A look at formation energy and minimum optical phonon frequency in crystals of space group Pmmm

What follows are the calculated formation energy and minimum optical phonon frequency of 14 crystals of space group Pmmm. The method was PET-MAD-S 1.6, and the program was UPET. No calculation was needed for the mean atomic mass. The chemical formula fixes it.

| crystal | formation energy (eV/atom) | min. optical phonon at Γ (cm⁻¹) | mean atomic mass (u) |
|---|---|---|---|
| ScVH2 | -0.2217 | 199 | 24 |
| ScNbH2 | -0.3560 | 190 | 35 |
| Y3ScAl2N6 | -1.5083 | -321 | 37 |
| Ti2SiGe | -0.5066 | 99 | 49 |
| Zr2TiVSi4 | -0.4071 | -106 | 49 |
| ScTaH2 | -0.3077 | 181 | 57 |
| SnPb3F10 | -2.5553 | -113 | 66 |
| CsKCa2As2 | -0.7676 | 26 | 67 |
| Nb2AlCu | -0.1203 | 70 | 69 |
| ZrTa3C4 | -0.8136 | 68 | 85 |
| Ti2NbRu4Mo | -0.4274 | -48 | 86 |
| Cd2Sn2Te3S | -0.3803 | -73 | 110 |
| TaNbW2 | -0.0547 | 127 | 160 |
| BaLaAu10 | -0.4090 | 24 | 187 |

The formation energy and the minimum optical phonon frequency mostly move together. A higher formation energy usually comes with a higher minimum optical phonon frequency. Compare Zr2TiVSi4 with ZrTa3C4. The formation energy is -0.4071 eV/atom for Zr2TiVSi4 and -0.8136 eV/atom for ZrTa3C4. The minimum optical phonon frequency is -106 cm⁻¹ for Zr2TiVSi4 and 68 cm⁻¹ for ZrTa3C4. So Zr2TiVSi4 has the higher formation energy but the lower minimum optical phonon frequency. Cd2Sn2Te3S and Ti2SiGe also go against the trend. Cd2Sn2Te3S has the higher formation energy, at -0.3803 eV/atom against -0.5066 eV/atom. Yet its minimum optical phonon frequency of -73 cm⁻¹ is lower than the 99 cm⁻¹ of Ti2SiGe. The 3 crystals that contain hydrogen have a mean minimum optical phonon frequency of 190 cm⁻¹. The others average -22 cm⁻¹. Moving one element down its group yields the series ScVH2 199 cm⁻¹, ScNbH2 190 cm⁻¹, ScTaH2 181 cm⁻¹. The minimum optical phonon frequency goes down every time.

The phonon frequencies are listed below. Where a value is negative, the frequency is in fact imaginary. That is a sign that this arrangement of atoms is not stable.